## Memo on volume per atom and band gap of crystals of space group Cmcm that contain tellurium

For 7 crystals of space group Cmcm that contain tellurium I calculated the volume per atom and band gap with PBEsol in Quantum ESPRESSO 7.5. The results are in the table that follows. Mean atomic masses are taken from the formulas, not from the calculations.

| crystal | mean atomic mass (u) | volume per atom (Å³) | band gap (eV) |
|---|---|---|---|
| Li2TeO4 | 29 | 11.852 | 2.070 |
| K2TeOF4 | 37 | 18.017 | 4.819 |
| VTe | 89 | 20.728 | 0.000 |
| FeTe | 92 | 17.419 | 0.000 |
| AgBiTeCl2 | 103 | 27.749 | 1.701 |
| CuAuTe | 129 | 21.528 | 0.000 |
| PbTe | 167 | 33.792 | 0.000 |

The volume per atom ranges from 11.852 Å³ for Li2TeO4 to 33.792 Å³ for PbTe. I see a tendency for the volume per atom to follow the mean atomic mass: where the mean atomic mass is higher, the volume per atom is mostly larger too. Not every crystal fits. Compared with K2TeOF4, FeTe has a higher mean atomic mass (92 u versus 37 u) but a smaller volume per atom (17.419 Å³ versus 18.017 Å³). As usual with PBEsol, these band gaps are probably smaller than measured ones.